**Computed density and mean nearest-neighbour distance for a set of crystals of space group P4mm**

For 6 crystals of space group P4mm, the density and mean nearest-neighbour distance were calculated with LDA, using SIESTA 5.4.2. The results are given in the table below. The mean atomic mass column follows from the chemical formula and does not depend on the calculations.

| crystal | density (g/cm³) | mean atomic mass (u) | mean nearest-neighbour distance (Å) |
|---|---|---|---|
| Li2Be2CS | 2.130 | 13 | 2.05 |
| SrTiO3 | 5.284 | 37 | 2.08 |
| PbZrO3 | 8.143 | 69 | 2.13 |
| SnPb3O4 | 8.875 | 101 | 2.29 |
| Li2Be2SiS | 1.955 | 15 | 2.35 |
| Li2Be2GeS | 2.853 | 23 | 2.36 |

The highest density in the table belongs to SnPb3O4 (8.875 g/cm³), and the lowest belongs to Li2Be2SiS (1.955 g/cm³). The mean atomic mass and the density mostly move in the same direction. A crystal with a higher mean atomic mass usually also has a higher density. Compare Li2Be2SiS and Li2Be2CS: the mean atomic mass is higher for Li2Be2SiS (15 u as opposed to 13 u), yet the density of Li2Be2SiS is lower, at 1.955 g/cm³ against 2.130 g/cm³. Li2Be2SiS has heavier atoms than Li2Be2CS, which on its own would raise its density. Its atoms, however, take up more room: 13.0 Å³ per atom for Li2Be2SiS against 9.9 Å³ for Li2Be2CS. Because density is the ratio of mass to volume per atom, the volume difference decides the comparison. The mean density is 2.313 g/cm³ for the 3 crystals that contain sulfur, and 7.434 g/cm³ for all the others. The series Li2Be2CS 2.130 g/cm³, Li2Be2SiS 1.955 g/cm³, Li2Be2GeS 2.853 g/cm³ differs only in one element, taken further down the same group each time. The density does not follow one direction throughout.